Computed Young's modulus, minimum optical phonon frequency and volume per atom for a set of crystals of space group Amm2

The table lists the Young's modulus, minimum optical phonon frequency and volume per atom of 8 crystals of space group Amm2. All values were calculated with PET-OMat-S in UPET.

| crystal | Young's modulus (GPa) | min. optical phonon at Γ (cm⁻¹) | volume per atom (Å³) |
|---|---|---|---|
| Co2Pd4Si3 | 167.02 | 82.7 | 13.300 |
| Si3Ge3SnC | 64.87 | 44.8 | 19.262 |
| MnCd3S4 | 43.74 | 37.7 | 25.036 |
| ZrHfTi2Si8 | 212.10 | 139.5 | 15.508 |
| Co4NiPd3 | 190.66 | 84.2 | 12.694 |
| ScNbSi2 | 102.91 | 90.7 | 17.035 |
| IrWO5 | 224.21 | 88.2 | 13.617 |
| Li3Mg3Ag2 | 33.31 | 62.3 | 18.612 |

Crystals with a higher minimum optical phonon frequency tend to have a higher Young's modulus. The trend does not hold for ScNbSi2 relative to Co4NiPd3. The minimum optical phonon frequency is higher for ScNbSi2 (90.7 cm⁻¹) than for Co4NiPd3 (84.2 cm⁻¹). The Young's modulus of ScNbSi2 (102.91 GPa) is nonetheless lower than that of Co4NiPd3 (190.66 GPa). At 224.21 GPa, the Young's modulus of IrWO5 is the highest in the set. At 33.31 GPa, that of Li3Mg3Ag2 is the lowest.